We calculated the maximum atomic spin moment and formation energy of 11 crystals that contain silver with PBE in VASP 6.6.1. The results are collected in the table.

| crystal | structure | max. spin moment of an atom (μB) | formation energy (eV/atom) |
|---|---|---|---|
| Co2NiAg | I4/mmm | 1.8 | 0.323 |
| FeAgC2O6 | R-3 | 4.0 | −1.139 |
| Ni2AgSn2 | I4_1/amd | 0.0 | 0.205 |
| CaCo2Ag3 | P6/mmm | 1.5 | 0.180 |
| VAg2Ir5B2 | P4/mbm | 0.0 | 0.003 |
| Cr5Ga3Ag | P6_3/mcm | 2.8 | 0.215 |
| InCo3AgBi | P-6m2 | 1.4 | 0.469 |
| AgRu | WC type | 0.9 | 0.590 |
| Mn5Al5Ag3 | R3m | 3.4 | 0.039 |
| La7Co2Ag | P4/mbm | 0.0 | −0.130 |
| GaCoAgO3 | Pmn2_1 | 2.5 | −0.872 |

A plot of the formation energy against the maximum atomic spin moment would show no clear trend for this set.